# Calculated defect formation energy, outward shift of the neighbours and maximum shift of a host atom for point defects in crystals that contain gallium

Each row of the table is one of 16 point defects in crystals that contain gallium. The columns hold defect formation energy, outward shift of the neighbours and maximum shift of a host atom, and these were computed in UPET 0.3.1 with PET-OMat-S.

\begin{tabular}{lrrrrr}
\hline
crystal & crystal structure & defect & defect formation energy (eV) & mean outward shift of neighbours (Å) & max. shift of a host atom (Å) \\
\hline
YScGaN3 & P3m1 & Y-on-Ga antisite, cell of 24 atoms & -2.7 & 0.082 & 0.10 \\
Ga2In4As3P3 & Cm & P-on-Ga antisite (next to 1 As and 3 P), cell of 36 atoms & 2.1 & 0.000 & 0.23 \\
GaIn3As4 & P-43m & As vacancy, cell of 31 atoms & 2.1 & -0.125 & 0.51 \\
GaAlN2 & P3m1 & Ga-on-Al antisite, −2\% biaxial strain in the (0001) plane, cell of 36 atoms & 2.0 & 0.054 & 0.06 \\
GaIn2SbAs2 & P3m1 & As-on-Sb antisite, cell of 24 atoms & -0.4 & -0.127 & 0.16 \\
Ga5InN6 & Cm & N vacancy (site 1 of 6), cell of 35 atoms & 1.4 & -0.050 & 0.22 \\
Al2Ga3Sb3As2 & R3m & Al vacancy (next to 3 As and 1 Sb), cell of 29 atoms & 2.9 & -0.121 & 0.46 \\
Ga2O3 & R-3c & Ga vacancy, cell of 39 atoms & 8.6 & 0.183 & 0.27 \\
Al2GaSb3 & P3m1 & Sb-on-Ga antisite, cell of 24 atoms & 1.5 & 0.237 & 0.25 \\
Al2Ga2Sb3As & Pm & Ga-on-Sb antisite (site 1 of 3), cell of 32 atoms & 1.5 & -0.150 & 0.25 \\
Al2GaInP4 & P3m1 & P-on-In antisite, cell of 32 atoms & 1.6 & -0.088 & 0.15 \\
GaInSb2 & P-4m2 & Ga-on-Sb antisite, cell of 32 atoms & 0.9 & -0.179 & 0.24 \\
AlGaInP3 & P3m1 & Al-on-Ga antisite (site 1 of 2), cell of 36 atoms & -0.4 & -0.007 & 0.01 \\
Ga3AsP2 & Cm & Ga vacancy (site 4 of 6), cell of 35 atoms & 3.5 & -0.212 & 0.30 \\
Ga2InAsP2 & Imm2 & P vacancy, cell of 29 atoms & 2.7 & -0.072 & 0.68 \\
AlGaInN3 & Cm & N vacancy (next to 1 Al, 1 Ga and 2 In), cell of 35 atoms & 1.8 & -0.019 & 0.23 \\
\hline
\end{tabular}

Sorting the rows by maximum shift of a host atom reveals a pattern. Crystals whose maximum shift of a host atom is larger tend to have a defect formation energy that is higher, though not in every case. The Ga-on-Sb antisite in GaInSb2 and the Ga-on-Al antisite in GaAlN2 go against this tendency. The Ga-on-Sb antisite in GaInSb2 has the larger maximum shift of a host atom of the two (0.24 Å and 0.06 Å), but its defect formation energy of 0.9 eV is lower than that of the Ga-on-Al antisite in GaAlN2, which is 2.0 eV.

Two points apply to the defects. They are neutral, and their energies are for exchange of atoms with the pure elements.